This table records the maximum zone-centre phonon frequency without LO shift, elastic constant C33 and volume per atom obtained for 9 crystals of four elements. All values were calculated with MACE-MPA-0 in MACE.

| crystal | structure | max. phonon at Γ, no LO shift (cm⁻¹) | C33 (GPa) | volume per atom (Å³) |
|---|---|---|---|---|
| Ti3CrW2N6 | P-6 | 541.1 | 531.78 | 10.193 |
| HfTi2V2N5 | R3m | 527.7 | 375.37 | 9.723 |
| MnFeCo3Ni3 | R-3m | 280.5 | 373.10 | 11.290 |
| TiNb3SiC3 | P3m1 | 641.3 | 298.09 | 12.403 |
| MnCo2Ni2Pt3 | P4mm | 223.1 | 237.28 | 13.141 |
| Zn2GePbO6 | R3 | 590.8 | 225.74 | 11.380 |
| Zn6Cd2Se3S5 | P3m1 | 308.1 | 113.83 | 22.933 |
| La2CuP2Se | P-6m2 | 428.7 | 113.27 | 30.851 |
| ZnHgPbS3 | P3m1 | 291.9 | 77.01 | 26.990 |

Crystals with a larger volume per atom mostly had a lower elastic constant C33. Ti3CrW2N6 and HfTi2V2N5 did not follow this tendency. Ti3CrW2N6 had the larger volume per atom of the two (10.193 Å³ against 9.723 Å³), but its elastic constant C33 of 531.78 GPa was higher than the 375.37 GPa of HfTi2V2N5. At 531.78 GPa, Ti3CrW2N6 showed the highest elastic constant C33 of the table. ZnHgPbS3 showed the lowest elastic constant C33, at 77.01 GPa.